Here we list 9 crystals that contain barium together with their maximum zone-centre phonon frequency without LO shift and mean nearest-neighbour distance. The values are results of PBEsol calculations that we run in the unnamed plane-wave code.

| crystal | structure | max. phonon at Γ, no LO shift (cm⁻¹) | mean nearest-neighbour distance (Å) |
|---|---|---|---|
| BaB2H2 | P-3m1 | 2392 | 1.4503 |
| BaPd4O8 | R-3m | 525 | 2.0894 |
| Ba2HfTiO6 | Pmm2 | 712 | 2.1301 |
| BaPdO3 | P6_3/mmc | 594 | 2.1696 |
| Ba2InSbO6 | P4/mmm | 678 | 2.1822 |
| BaCaH4 | Pmn2_1 | 1042 | 2.3788 |
| BaAl3Cu | I4mm | 278 | 2.7091 |
| BaMgSi3 | I-4m2 | 333 | 2.7785 |
| BaHfZn2 | P4/mmm | 152 | 2.9638 |

As a rule, where the maximum zone-centre phonon frequency without LO shift is higher, the mean nearest-neighbour distance is smaller. One departure is seen for BaCaH4, whose maximum zone-centre phonon frequency without LO shift of 1042 cm⁻¹ is higher than the 525 cm⁻¹ of BaPd4O8, while its mean nearest-neighbour distance of 2.3788 Å is larger than the 2.0894 Å of BaPd4O8. BaHfZn2 shows the largest mean nearest-neighbour distance in the table, at 2.9638 Å, while BaB2H2 has the smallest, at 1.4503 Å.